### Band gap, bulk modulus and isotopically pure lattice thermal conductivity at 300 K across a set of crystals of three elements

Each row of the table is one of 6 crystals of three elements, and the columns give the band gap, bulk modulus and isotopically pure lattice thermal conductivity at 300 K. These numbers were not measured but calculated, with PBEsol in VASP 6.6.1.

\begin{tabular}{lrrr}
\hline
crystal & band gap (eV) & bulk modulus (GPa) & lattice thermal conductivity at 300 K, single isotopes (W/(m K)) \\
\hline
InPO4 (I4\_1/amd) & 3.103 & 150.08 & 7.0 \\
CsInS2 (R-3m) & 1.897 & 46.72 & 1.8 \\
Al3AsP2 (Imm2) & 1.330 & 81.85 & 41.0 \\
ScPtSb (half-Heusler) & 0.670 & 125.80 & 13.4 \\
NaZnAs (P4/nmm) & 0.428 & 42.69 & 2.6 \\
AlIn3Sb4 (P3m1) & 0.000 & 41.47 & 8.6 \\
\hline
\end{tabular}

In this table, a larger band gap mostly comes with a higher bulk modulus. We should read this as a tendency, since not every pair of crystals follows it. One exception is given by CsInS2 and ScPtSb, with values of band gap of 1.897 eV and 0.670 eV and values of bulk modulus of 46.72 GPa and 125.80 GPa. Here the crystal with the larger band gap, CsInS2, has the lower bulk modulus. Among these crystals, the band gap is largest for InPO4, where it reaches 3.103 eV. It is smallest for AlIn3Sb4, at 0.000 eV.